### Data on formation energy, mean nearest-neighbour distance and density for crystals with the fluorite structure

The table lists formation energy, mean nearest-neighbour distance and density for 17 crystals with the fluorite structure, calculated with SevenNet-l3i5 in SevenNet 0.13.0.

```json
[
  {"crystal": "SbO2", "formation energy (eV/atom)": -0.988, "mean nearest-neighbour distance (Å)": 2.29, "density (g/cm³)": 6.90},
  {"crystal": "NbAl2", "formation energy (eV/atom)": 0.468, "mean nearest-neighbour distance (Å)": 2.73, "density (g/cm³)": 3.89},
  {"crystal": "TiO2", "formation energy (eV/atom)": -2.757, "mean nearest-neighbour distance (Å)": 2.10, "density (g/cm³)": 4.68},
  {"crystal": "SiO2", "formation energy (eV/atom)": -1.532, "mean nearest-neighbour distance (Å)": 1.98, "density (g/cm³)": 4.15},
  {"crystal": "HfS2", "formation energy (eV/atom)": -1.305, "mean nearest-neighbour distance (Å)": 2.70, "density (g/cm³)": 6.66},
  {"crystal": "ZrSe2", "formation energy (eV/atom)": -1.081, "mean nearest-neighbour distance (Å)": 2.87, "density (g/cm³)": 5.66},
  {"crystal": "CrH2", "formation energy (eV/atom)": 0.048, "mean nearest-neighbour distance (Å)": 1.78, "density (g/cm³)": 5.18},
  {"crystal": "MnSi2", "formation energy (eV/atom)": -0.269, "mean nearest-neighbour distance (Å)": 2.39, "density (g/cm³)": 4.41},
  {"crystal": "HfSe2", "formation energy (eV/atom)": -1.027, "mean nearest-neighbour distance (Å)": 2.85, "density (g/cm³)": 7.84},
  {"crystal": "RuSi2", "formation energy (eV/atom)": -0.315, "mean nearest-neighbour distance (Å)": 2.46, "density (g/cm³)": 5.67},
  {"crystal": "SnF2", "formation energy (eV/atom)": -2.246, "mean nearest-neighbour distance (Å)": 2.55, "density (g/cm³)": 5.09},
  {"crystal": "GeO2", "formation energy (eV/atom)": -1.001, "mean nearest-neighbour distance (Å)": 2.10, "density (g/cm³)": 6.07},
  {"crystal": "ZrO2", "formation energy (eV/atom)": -3.279, "mean nearest-neighbour distance (Å)": 2.23, "density (g/cm³)": 6.00},
  {"crystal": "NiW2", "formation energy (eV/atom)": 0.680, "mean nearest-neighbour distance (Å)": 2.50, "density (g/cm³)": 14.73},
  {"crystal": "CaCl2", "formation energy (eV/atom)": -2.388, "mean nearest-neighbour distance (Å)": 2.92, "density (g/cm³)": 2.40},
  {"crystal": "NiCu2", "formation energy (eV/atom)": 0.376, "mean nearest-neighbour distance (Å)": 2.37, "density (g/cm³)": 7.48},
  {"crystal": "SrCl2", "formation energy (eV/atom)": -2.529, "mean nearest-neighbour distance (Å)": 3.05, "density (g/cm³)": 3.01}
]
```

Across the table, the mean nearest-neighbour distance ranges from 1.78 Å for CrH2 to 3.05 Å for SrCl2. Between density and mean nearest-neighbour distance there is no evident correlation here. Although CrH2 and SnF2 are close in density, at 5.18 g/cm³ and 5.09 g/cm³, they differ clearly in mean nearest-neighbour distance, at 1.78 Å and 2.55 Å.